The band gaps of 8 crystals of space group R-3m were computed with Quantum ESPRESSO, using vdW-DF-cx, and are shown in the following table. The calculations used structures that had first been relaxed with PBEsol. The mean atomic mass column needs no calculation, since it follows from the formula alone.

```
crystal	band gap (eV)	mean atomic mass (u)
KAuF6	2.221	43.76
AlNiCu2	0.000	53.19
K2CaC2O6	4.548	21.66
Ge5TeSe2S2	0.000	71.28
Pb5TeSe2S2	0.335	138.57
MgZnO2	2.651	30.42
CaMgS2	2.654	32.13
KAsF6	5.048	28.50
```

The mean band gap is 3.939 eV for the 3 crystals that contain potassium and 1.128 eV for all others. There is a tendency for the mean atomic mass to be lower when the band gap is larger. Compare Pb5TeSe2S2 with AlNiCu2. The band gap of Pb5TeSe2S2 is larger (0.335 eV against 0.000 eV), while its mean atomic mass is higher (138.57 u against 53.19 u), contrary to the tendency.